### Electron affinity, band gap and ionisation energy of films with (100) faces

Calculations with PBE, run in VASP, provide the electron affinity, band gap and ionisation energy of the 11 films with (100) faces in the table below.

```
crystal          crystal structure                    film  electron affinity (eV)  band gap (eV)  ionisation energy (eV)
In2SeS2(100)                    C2                  14.8 Å                   5.390           0.52                    5.91
AlGaInAs3(100)                Imm2                   6.2 Å                   4.696           0.29                    4.99
TiS2(100)                   Pca2_1                  12.2 Å                   3.989           0.70                    4.69
NbAlO4(100)                   C2/m                   5.8 Å                   3.920           3.58                    7.50
Si3Ge(100)                      C2         6.7 Å, H-capped                   3.745           0.61                    4.35
Al3PN2(100)                   Imm2                   8.4 Å                   3.707           1.67                    5.38
SnPbSe2(100)                P4/nmm                   4.3 Å                   3.429           1.30                    4.73
ScAlN2(100)                   C2/m                  19.7 Å                   3.035           1.02                    4.05
BaLaGaO4(100)                 I4mm                   6.0 Å                   2.729           1.20                    3.93
HfO2(100)                 P4_2/nmc                  16.2 Å                   1.895           3.74                    5.64
Cs2SeC2SN2(100)                  –  8 Å, Se at the surface                   1.538           3.78                    5.32
```

The electron affinity ranges from 1.538 eV for Cs2SeC2SN2(100) to 5.390 eV for In2SeS2(100). When we move to crystals whose electron affinity is larger, the band gap mostly becomes smaller.

The tendency does not hold for NbAlO4(100) and ScAlN2(100). Although NbAlO4(100) has a larger electron affinity (3.920 eV against 3.035 eV), its band gap is larger than that of ScAlN2(100) (3.58 eV against 1.02 eV). Although the electron affinity of TiS2(100) (3.989 eV) almost equals that of NbAlO4(100) (3.920 eV), their band gaps differ clearly: 0.70 eV against 3.58 eV.